### Maximum gap near the Fermi level and maximum atomic spin moment for point defects in crystals that contain sodium

Listed here are 11 point defects in crystals that contain sodium with their maximum gap near the Fermi level and maximum atomic spin moment. I obtained every value from HSE06@PBE calculations run in GPAW 26.7.0. All structures used here had first been relaxed with PBE.

```
crystal       crystal structure                                                                 defect  max. gap near the Fermi level (eV)  max. spin moment of an atom (μB)
NaHO                     P2_1/m                                       O interstitial, cell of 25 atoms                               2.610                               0.6
NaYF4                      R-3m                                                                  25% O                               4.967                               0.5
Cs2NaYF6                  Fm-3m                                                                8.33% S                               3.543                               0.4
NaBiCl2F2                  P4mm                                              S-doped, cell of 24 atoms                               1.870                               0.4
Na2HCl                     C2/m  Se-doped, +0.5% biaxial strain in the (10-10) plane, cell of 36 atoms                               3.144                               0.3
NaSb3F10                   P6_3                                             Pb-doped, cell of 28 atoms                               3.834                               0.3
K2NaCl3                   P-3m1                                       H interstitial, cell of 25 atoms                               3.606                               0.2
NaLiSi2Ge2N6                 Cm                                                                8.33% C                               2.119                               0.2
NaLi7O4                   P-43m                                             Cd-doped, cell of 48 atoms                               3.807                               0.1
Na3BN2                   P2_1/c                                       B interstitial, cell of 25 atoms                               1.415                               0.1
NaLiC2                     Imm2                                             Be-doped, cell of 32 atoms                               3.161                               0.1
```

Of all entries, NaYF4 with 25% O shows the largest maximum gap near the Fermi level (4.967 eV) and the B interstitial in Na3BN2 the smallest (1.415 eV). I see no clear relation between maximum gap near the Fermi level and maximum atomic spin moment in this table.